# Results for crystals of three elements: density and mean nearest-neighbour distance

For 17 crystals of three elements, the density and mean nearest-neighbour distance were calculated with PBEsol using VASP, and the results are given below. The mean atomic mass is not a calculated result but follows from the formula.

| crystal | structure | mean atomic mass (u) | density (g/cm³) | mean nearest-neighbour distance (Å) |
|---|---|---|---|---|
| Bi4SbAs3 | R3m | 148 | 8.54 | 2.85 |
| Pt6Si2Ge | P31m | 144 | 16.30 | 2.43 |
| Ta3Nb3Sn2 | R32 | 132 | 12.08 | 2.71 |
| LaAlPb | I4_1md | 124 | 7.60 | 2.91 |
| SiGeSn2 | Pm | 85 | 5.05 | 2.54 |
| LaIn2N3 | P-3m1 | 68 | 7.97 | 2.41 |
| LiTiAg2 | Heusler | 68 | 7.10 | 2.74 |
| TiZn2Ni | P4/mmm | 59 | 7.47 | 2.53 |
| LaAgO3 | cubic perovskite | 59 | 7.47 | 2.18 |
| InCu3O2 | Pmma | 56 | 6.15 | 1.93 |
| Al2NiCu5 | R-3m | 54 | 7.55 | 2.47 |
| NbWO5 | Pmc2_1 | 51 | 4.88 | 1.84 |
| ScAlCu2 | Heusler | 50 | 5.73 | 2.66 |
| Co3PtSi8 | Pmmm | 50 | 6.23 | 2.31 |
| K6TeC | P-6m2 | 47 | 2.05 | 3.17 |
| LiGaS2 | P-3m1 | 35 | 3.63 | 2.49 |
| TiSiO4 | P2_1/c | 23 | 4.28 | 1.80 |

Where the mean atomic mass is higher, the density is usually higher too. Against this tendency, SiGeSn2 combines a higher mean atomic mass than Al2NiCu5 (85 u against 54 u) with a density that is lower (5.05 g/cm³ against 7.55 g/cm³). SiGeSn2 is less dense than Al2NiCu5 even though its atoms are heavier. The reason is the volume per atom: 27.8 Å³ for SiGeSn2 against 11.8 Å³ for Al2NiCu5. Density is mean atomic mass divided by volume per atom, so the extra volume outweighs the extra mass. Of all entries, Pt6Si2Ge has the highest density, 16.30 g/cm³, and K6TeC the lowest, 2.05 g/cm³.